For 11 crystals of space group P2_1/c that contain oxygen, the maximum atomic spin moments given here come from r2SCAN calculations run in VASP. Before these calculations, all structures had been relaxed with PBE+U. Values of mean atomic mass come from the chemical formula rather than from the calculations.

| crystal | mean atomic mass (u) | max. spin moment of an atom (μB) |
|---|---|---|
| Ca2LaVO6 | 37 | 0.0 |
| MnPbO4 | 54 | 1.0 |
| Y2ZnCrO6 | 39 | 2.0 |
| Cs2K2Co2O5 | 49 | 2.8 |
| Co2AgP2O8 | 32 | 2.8 |
| Sc2MnNiO6 | 30 | 3.0 |
| MgFe3O2F6 | 28 | 4.0 |
| MnFeBi2O6 | 62 | 4.0 |
| Y2CrFeO6 | 38 | 4.1 |
| MnZn2Cr2O8 | 32 | 4.4 |
| Mn2CoSb2O8 | 42 | 4.5 |

- The maximum atomic spin moment ranges from 0.0 μB for Ca2LaVO6 to 4.5 μB for Mn2CoSb2O8.
- The table gives no sign of a systematic relation between maximum atomic spin moment and mean atomic mass.
- For the 3 crystals that contain iron, the mean maximum atomic spin moment comes to 4.0 μB, while the other crystals give 2.6 μB.